The table lists minimum optical phonon frequency and Poisson's ratio for 8 crystals of space group P-6m2 that contain nitrogen, calculated with PBE in VASP. Mean atomic mass needs no calculation. The formula fixes it.

| crystal | min. optical phonon at Γ (cm⁻¹) | Poisson's ratio | mean atomic mass (u) |
|---|---|---|---|
| YAlN2 | −354.61 | 0.3425 | 35.98 |
| Ti2NCl | 200.76 | 0.1915 | 36.30 |
| ScV2BrN2 | 60.50 | 0.3031 | 42.46 |
| Zr3MoN4 | 29.73 | 0.3483 | 53.21 |
| Nb2MoCN2 | 155.32 | 0.2437 | 53.63 |
| VWN2 | 202.30 | 0.2368 | 65.70 |
| Ta2Nb3N5 | 89.39 | 0.2170 | 71.07 |
| HfNbN2 | 131.46 | 0.2598 | 74.85 |

The Poisson's ratio and the minimum optical phonon frequency tend to move in opposite directions across the table. Compare Nb2MoCN2 with Ta2Nb3N5: Poisson's ratio 0.2437 and 0.2170, minimum optical phonon frequency 155.32 cm⁻¹ and 89.39 cm⁻¹. Here the higher Poisson's ratio comes with the higher minimum optical phonon frequency. Zr3MoN4 has the highest Poisson's ratio in the table, 0.3483, and Ti2NCl the lowest, 0.1915. A pair close in Poisson's ratio is YAlN2 and Zr3MoN4 (0.3425, 0.3483). Their minimum optical phonon frequencies are −354.61 cm⁻¹ and 29.73 cm⁻¹. The table lists imaginary phonon frequencies as negative numbers. Any such entry means the structure is not stable in this form.